Crystals of space group Cc and their density and volume per atom

The table below lists the density and volume per atom of 9 crystals of space group Cc. All values were calculated with SevenNet-0 in SevenNet 0.13.0.

| crystal | density (g/cm³) | volume per atom (Å³) |
|---|---|---|
| InP3O9 | 3.23 | 13.911 |
| GaAl3N4 | 3.94 | 10.885 |
| InCuSeS | 5.12 | 23.484 |
| GaIn2P3 | 4.46 | 24.344 |
| Cu2GeSe3 | 5.43 | 22.237 |
| SiO2 | 2.10 | 15.847 |
| Ge2SiN4 | 4.98 | 10.925 |
| AlGaTeSeS | 3.89 | 28.628 |
| Ga2Se3 | 4.80 | 26.020 |

The volume per atom ranges from 10.885 Å³ for GaAl3N4 to 28.628 Å³ for AlGaTeSeS. The density and the volume per atom appear to vary independently of each other within this set. To obtain the density, the mean atomic mass is divided by the volume per atom. Using u for the mass and Å³ for the volume, the quotient is multiplied by 1.6605. This gives the density in g/cm³. Among the 4 entries that contain selenium, the mean volume per atom is 25.092 Å³. Among the other entries, it is 15.182 Å³. The density hardly separates GaAl3N4 (3.94 g/cm³) from AlGaTeSeS (3.89 g/cm³). The volume per atom does, with 10.885 Å³ against 28.628 Å³.